**Basal-plane phonon-limited resistivity at 300 K, basal-plane Drude plasma energy, volume per atom and density of states near the Fermi level in a set of crystals of three elements**

We list 9 crystals of three elements in the table below. Each row shows the basal-plane phonon-limited resistivity at 300 K, basal-plane Drude plasma energy, volume per atom and density of states near the Fermi level of one crystal. These values were computed with r2SCAN in the unnamed code.

| crystal | structure | basal-plane phonon-limited resistivity at 300 K (μΩ cm) | basal-plane Drude plasma energy (eV) | volume per atom (Å³) | DOS within 0.2 eV of the Fermi level (states/eV per atom) |
|---|---|---|---|---|---|
| TaWMo | I4mm | 4 | 7.000 | 16.39 | 0.36 |
| Y3Mg2Al | P-3m1 | 40 | 3.186 | 26.00 | 0.87 |
| ZrTiN2 | P4/mmm | 28 | 7.754 | 10.92 | 0.41 |
| GaMo2C | R3m | 14 | 5.753 | 13.14 | 0.48 |
| Al3Rh2Ru | P4/mmm | 5 | 5.107 | 13.21 | 0.25 |
| Ga2Cu3Ag | P3m1 | 8 | 8.477 | 13.93 | 0.28 |
| BaGa3Pt | I4mm | 21 | 5.528 | 21.84 | 0.45 |
| TiW2N3 | P-6m2 | 36 | 4.600 | 10.00 | 0.36 |
| SrAlSi | P-6m2 | 43 | 4.322 | 24.94 | 0.39 |

In most cases, the crystal with the higher basal-plane phonon-limited resistivity at 300 K has the lower basal-plane Drude plasma energy. Compare ZrTiN2 with Al3Rh2Ru. The basal-plane phonon-limited resistivity at 300 K is higher for ZrTiN2 (28 μΩ cm against 5 μΩ cm). The basal-plane Drude plasma energy is higher for ZrTiN2 (7.754 eV against 5.107 eV). This runs against the tendency. Likewise, Ga2Cu3Ag has a higher basal-plane phonon-limited resistivity at 300 K than TaWMo, with 8 μΩ cm against 4 μΩ cm. Despite this, the basal-plane Drude plasma energy of Ga2Cu3Ag is higher than that of TaWMo, with 8.477 eV against 7.000 eV. The highest basal-plane phonon-limited resistivity at 300 K belongs to SrAlSi. The lowest basal-plane phonon-limited resistivity at 300 K belongs to TaWMo.